This table gives minimum direct gap, electron affinity and ionisation energy for 8 films that contain oxygen. Calculations done in the unnamed plane-wave code at the HISS level. Geometry came from an earlier relaxation with HSE06, not with the method used here.

| crystal | crystal structure | film | minimum direct gap (eV) | electron affinity (eV) | ionisation energy (eV) |
|---|---|---|---|---|---|
| BeO(101) | P4_2/mnm | 11.6 Å | 8.026 | 1.1 | 9.1 |
| TiZnO3(10-11) | R-3 | 12.5 Å | 5.486 | 3.0 | 8.4 |
| ScVO4(001) | I4_1/a | 10.6 Å | 4.873 | 4.8 | 9.6 |
| AlAgO2(10-10) | P6_3/mmc | 5.0 Å | 4.819 | 3.0 | 6.2 |
| Li2O(311) | antifluorite | 9.7 Å | 4.716 | 1.1 | 5.6 |
| GaBiO3(001) | Pcca | 5.0 Å | 4.262 | 2.2 | 6.4 |
| Pb3O4(100) | Pbam | 10.2 Å | 3.105 | 4.3 | 7.0 |
| Ba3ZnN2O(110) | P4/mmm | 11.5 Å | 1.652 | 1.3 | 3.0 |

Crystals with a higher ionisation energy mostly have a larger minimum direct gap too. Not without exceptions. One case that does not fit: Pb3O4(100) against AlAgO2(10-10). The ionisation energy of Pb3O4(100) is higher (7.0 eV against 6.2 eV). Its minimum direct gap is smaller (3.105 eV against 4.819 eV). For minimum direct gap, BeO(101) is at the top with 8.026 eV and Ba3ZnN2O(110) at the bottom with 1.652 eV.